Computed values of elastic constant C44 and shear modulus for crystals of space group R-3m

Listed below are 14 crystals of space group R-3m with their elastic constant C44 and shear modulus, as computed with SevenNet-0 in SevenNet.

| crystal | C44 (GPa) | shear modulus (GPa) |
|---|---|---|
| Sc4InN5 | 81.2 | 90.1 |
| Ge3Sn3N8 | 73.1 | 81.8 |
| Ga5Co2Ru3 | 51.4 | 57.0 |
| Co3Sn2Te2 | 52.7 | 38.9 |
| HfZn3Al3 | 25.0 | 29.6 |
| NaYF4 | 24.4 | 28.5 |
| Ti3Pb2S2 | 26.8 | 28.4 |
| K2Al2SO3 | 16.7 | 24.9 |
| K2ZnS2O6 | 14.7 | 23.1 |
| BaCaF4 | 33.0 | 20.6 |
| NaBiTe2 | 13.9 | 13.1 |
| NaPd4Sb2 | 10.4 | 12.7 |
| In2TeS | 10.9 | 5.2 |
| CoNiRu2Si8 | 10.6 | 4.8 |

The shear modulus ranges from 4.8 GPa for CoNiRu2Si8 to 90.1 GPa for Sc4InN5. In general, the shear modulus is higher where the elastic constant C44 is higher. BaCaF4 departs from this tendency: its elastic constant C44 is higher than that of NaYF4 (33.0 GPa against 24.4 GPa), yet its shear modulus is lower (20.6 GPa against 28.5 GPa).